In this exercise we work with 10 gold-doped crystals that contain silicon, whose substitution energy and distance to the site's neighbours were computed at the r2SCAN+rVV10 level in the unnamed code.

```
crystal	crystal structure	defect	substitution energy (eV)	mean distance to neighbours (Å)
ThOs2Si2	I4/mmm	Au-doped, cell of 25 atoms	0.752	2.53
ZnCu2SiTe4	I-42m	Au-doped, cell of 32 atoms	1.001	2.70
CdSiP2	I-42d	Au-doped, cell of 40 atoms	1.088	2.45
Pd2Si	P-62m	Au-doped, cell of 27 atoms	1.165	2.51
CoSi2	fluorite	Au-doped, cell of 24 atoms	1.827	2.50
Pt2Si3	P6_3/mmc	Au-doped, cell of 40 atoms	1.927	2.60
Co3IrSi4	R3	Au-doped, cell of 32 atoms	2.982	2.63
WSi2	I4/mmm	Au-doped, cell of 27 atoms	2.987	2.66
CoSi	P2_13	Au-doped, cell of 32 atoms	3.105	2.61
Si2N2O	Cmc2_1	Au-doped, cell of 40 atoms	10.586	2.05
```

No clear connection between substitution energy and distance to the site's neighbours can be read from these values. At the top of the range stands Au-doped ZnCu2SiTe4, with a distance to the site's neighbours of 2.70 Å. At the bottom stands Au-doped Si2N2O, with 2.05 Å. For these neutral defects, the energies correspond to exchanging atoms with the pure elements.